## Calculated minimum direct gaps of crystals that contain indium

For 8 crystals that contain indium we have calculated the minimum direct gaps with optB86b-vdW, using VASP 6.6.1, and the results are collected in the following table. The structures used here are not relaxed with the present method but had been relaxed earlier with PBE+D3(BJ). The mean atomic mass needs no calculation of this kind, since the formula determines it.

```
crystal             mean atomic mass (u)  minimum direct gap (eV)
InAgI2Br2 (P2/m)                   106.0                     0.84
GaInTeSe (Cm)                       97.8                     0.23
GaIn3TeSe3 (Cm)                     97.3                     0.23
InSe (P-6m2)                        96.9                     0.23
LiInI2Br2 (P2/m)                    89.2                     1.60
GaInSe2 (Cm)                        85.6                     0.39
Ga4In4Se5S3 (P3m1)                  76.8                     0.55
InS (P6_3/mmc)                      73.4                     0.75
```

In this set of crystals, knowing the mean atomic mass tells us little about the minimum direct gap. The two show no clear connection.